The following table gathers 9 crystals that contain titanium. For each of them, the mean nearest-neighbour distance and linear thermal expansion coefficient at 300 K were obtained by calculation with PBEsol in VASP 6.6.1.

| crystal | mean nearest-neighbour distance (Å) | linear thermal expansion at 300 K (×10⁻⁶/K) |
|---|---|---|
| TiMo2 (I4/mmm) | 2.68 | 6.11 |
| TiInAg2 (Heusler) | 2.83 | 14.28 |
| Ti3InC (Pm-3m) | 2.27 | 6.78 |
| ZrTiN2 (P-6m2) | 2.18 | 6.23 |
| Ti3Pt (Pm-3n) | 2.56 | 9.06 |
| Sc2TiB6 (R-3m) | 1.99 | 5.36 |
| TiGa (P4/mmm) | 2.77 | 11.18 |
| Ti2AlB6 (R-3m) | 1.94 | 5.84 |
| TiFe2Sn (Heusler) | 2.58 | 8.26 |

The mean nearest-neighbour distance tends to follow the linear thermal expansion coefficient at 300 K. Crystals whose linear thermal expansion coefficient at 300 K is larger mostly show a larger mean nearest-neighbour distance, though not in every case. The tendency does not hold for Ti3InC and TiMo2. Here the crystal with the larger linear thermal expansion coefficient at 300 K, Ti3InC (6.78 ×10⁻⁶/K against 6.11 ×10⁻⁶/K), has the smaller mean nearest-neighbour distance: 2.27 Å against 2.68 Å. The largest linear thermal expansion coefficient at 300 K in the table belongs to TiInAg2 (14.28 ×10⁻⁶/K), the smallest to Sc2TiB6 (5.36 ×10⁻⁶/K).